### Table of band gap on the k-point mesh, volume per atom and maximum atomic spin moment for crystals of space group Cmcm

For 12 crystals of space group Cmcm, the band gap on the k-point mesh, volume per atom and maximum atomic spin moment were calculated with PBE+U, using VASP, and are collected in the table. Gaps under 0.1 eV are given as zero.

| crystal | gap on the k-point mesh (eV) | volume per atom (Å³) | max. spin moment of an atom (μB) |
|---|---|---|---|
| Zr2NiO5 | 4.09 | 13.7 | 1.80 |
| CsGdMgS3 | 2.91 | 29.8 | 6.86 |
| HfCoAgF7 | 2.60 | 14.0 | 2.80 |
| VMnCdO4 | 1.27 | 13.7 | 4.54 |
| Sr2CaCr2O7 | 1.04 | 12.4 | 2.02 |
| BaSr2MnF10 | 0.88 | 14.7 | 3.26 |
| Cs3MnCuO4 | 0.82 | 22.0 | 3.80 |
| MnGa2O5 | 0.77 | 11.2 | 3.13 |
| V2AlO5 | 0.40 | 11.0 | 1.53 |
| Tl2NiF5 | 0.00 | 16.5 | 1.78 |
| Gd3Pd2Si3 | 0.00 | 20.2 | 6.97 |
| Gd2Al5Ga | 0.00 | 20.6 | 6.95 |

The volume per atom is largest for CsGdMgS3 and smallest for V2AlO5, with values of 29.8 Å³ and 11.0 Å³ respectively. Where the maximum atomic spin moment is larger, the volume per atom is usually larger too. Not all crystals follow this pattern. For MnGa2O5, the maximum atomic spin moment is 3.13 μB and thus larger than the 1.78 μB of Tl2NiF5, while the volume per atom of MnGa2O5 (11.2 Å³) is smaller than that of Tl2NiF5 (16.5 Å³). Values of volume per atom of 29.8 Å³ for CsGdMgS3 and 20.6 Å³ for Gd2Al5Ga are found, despite nearly equal values of maximum atomic spin moment of 6.86 μB and 6.95 μB.